**The mean nearest-neighbour distance and band gap of films with (110) faces that contain oxygen**

The values in the table were not taken from experiment but calculated with PBE in Quantum ESPRESSO: they gave the mean nearest-neighbour distance and band gap of 10 films with (110) faces that contain oxygen.

```
crystal,crystal structure,film,mean nearest-neighbour distance (Å),band gap (eV)
ZnBeO2(110),I-42d,7.6 Å,1.69,2.614
TiSiO4(110),I4_1md,8.8 Å,1.76,2.317
Na2SeO(110),P4/mmm,6.2 Å,2.52,0.000
NbCrO4(110),I4_1md,9.4 Å,1.90,0.795
SnSiO4(110),I4_1/amd,7.0 Å,1.74,1.718
Ga2O3(110),C2/m,9.0 Å,1.86,1.856
TiO2(110),rutile,6.6 Å,1.86,2.370
SiO2(110),C222_1,4.4 Å,1.64,5.439
MgO(110),rock salt,7.5 Å,2.05,1.878
LiInO(110),P4/mmm,8.6 Å,2.11,0.000
```

In this set, the mean nearest-neighbour distance ranged from 1.64 Å for SiO2(110) to 2.52 Å for Na2SeO(110). Crystals with a larger band gap mostly had a smaller mean nearest-neighbour distance, though the tendency was not strict. This did not hold for TiO2(110) and SnSiO4(110). Although the band gap was larger for TiO2(110) (2.370 eV) than for SnSiO4(110) (1.718 eV), the mean nearest-neighbour distance of TiO2(110) (1.86 Å) was larger than that of SnSiO4(110) (1.74 Å).